## Films with (11-20) faces compared by mean nearest-neighbour distance and surface energy

The table lists the mean nearest-neighbour distance and surface energy of 11 films with (11-20) faces, calculated with Tersoff in LAMMPS.

| crystal | crystal structure | film | mean nearest-neighbour distance (Å) | surface energy (J/m²) |
|---|---|---|---|---|
| Si5C3(11-20) | P3m1 | 4.8 Å | 1.856 | 1.64 |
| Si9C(11-20) | R3m | 7.4 Å | 2.160 | 1.03 |
| SiC7(11-20) | P3m1 | 6.6 Å | 1.576 | 0.70 |
| Si4C(11-20) | R3m | 7.0 Å | 2.091 | 0.74 |
| SiC(11-20) | R-3m | 4.6 Å | 1.657 | 2.31 |
| Si7C(11-20) | R3m | 9.1 Å | 2.161 | 0.80 |
| GaAs(11-20) | wurtzite | 8.0 Å | 2.440 | 0.92 |
| ZnO(11-20) | wurtzite | 4.9 Å | 1.914 | 0.65 |
| SiC2(11-20) | P-3m1 | 4.4 Å | 1.585 | 1.70 |
| Si2C(11-20) | P3m1 | 6.4 Å | 1.938 | 1.73 |
| Si3C(11-20) | R3m | 8.5 Å | 1.994 | 0.89 |

Sorting by mean nearest-neighbour distance does not sort the crystals by surface energy in any clear way.